## Computed band gap, electron affinity and ionisation energy, films with (110) faces

The following table holds calculated band gap, electron affinity and ionisation energy for 9 films with (110) faces. We run all calculations with HSE06@PBE in GPAW 26.7.0. A relaxation with PBE provides the crystal structures for these calculations.

| crystal | crystal structure | film | band gap (eV) | electron affinity (eV) | ionisation energy (eV) |
|---|---|---|---|---|---|
| CsI(110) | rock salt | 13.9 Å | 4.290 | 1.50 | 5.785 |
| Na2Se(110) | antifluorite | 9.7 Å | 2.849 | 2.41 | 5.261 |
| Na2Te(110) | antifluorite | 15.5 Å | 2.743 | 2.46 | 5.206 |
| MgTe(110) | zinc blende | 6.9 Å | 3.058 | 3.11 | 6.170 |
| LiZnN(110) | – | 10 Å, Li at the surface | 1.487 | 3.17 | 4.654 |
| GaN(110) | zinc blende | 9.7 Å | 2.616 | 4.03 | 6.646 |
| ZnGeP2(110) | I-42d | 7.8 Å | 1.373 | 4.42 | 5.789 |
| In5Sb3P2(110) | – | 12 Å, P at the surface | 0.552 | 4.47 | 5.018 |
| SnSeS(110) | Imma | 5.4 Å | 1.744 | 4.63 | 6.373 |

Crystals with a larger electron affinity mostly have a smaller band gap. The tendency does not hold for SnSeS(110) and ZnGeP2(110). With 4.63 eV against 4.42 eV, SnSeS(110) has the larger electron affinity, yet its band gap (1.744 eV) is larger than that of ZnGeP2(110) (1.373 eV). Compare MgTe(110) and LiZnN(110): almost equal in electron affinity (3.11 eV, 3.17 eV), they part clearly in band gap (3.058 eV, 1.487 eV).